**Ionisation energy, minimum direct gap and electron affinity of films that contain oxygen**

Here we turn to 6 films that contain oxygen. Their ionisation energy, minimum direct gap and electron affinity, as calculated with PBE+D3 in Quantum ESPRESSO, are listed in the table that follows. The starting point for these calculations was a set of structures already relaxed with PBEsol.

```
crystal        crystal structure    film  ionisation energy (eV)  minimum direct gap (eV)  electron affinity (eV)
SiGeO4(100)              P-42_1m   8.6 Å                   8.378                      3.0                    5.33
GeSnO4(100)                 Cmmm  12.9 Å                   7.933                      0.9                    7.09
AlInO3(11-20)                R3m   9.7 Å                   5.679                      1.5                    4.27
MgGeO3(001)                 C2/c  10.2 Å                   6.316                      2.7                    3.65
LiAlO2(11-20)               R-3m   8.4 Å                   5.799                      3.5                    2.26
ZnSb2O6(001)            P4_2/mnm  18.7 Å                   7.133                      0.8                    6.32
```

The ionisation energy is highest for SiGeO4(100), where it reaches 8.378 eV, and lowest for AlInO3(11-20), where it comes to 5.679 eV. In most cases, a crystal with a larger electron affinity also has a higher ionisation energy, though this should be read as a tendency rather than a strict rule. GeSnO4(100) is one case that doesn't fit. Its electron affinity of 7.09 eV is larger than the 5.33 eV of SiGeO4(100). Its ionisation energy of 7.933 eV is lower than the 8.378 eV of SiGeO4(100). Among the crystals, 3 contain germanium. Their ionisation energy averages 7.542 eV, and that of the others averages 6.204 eV.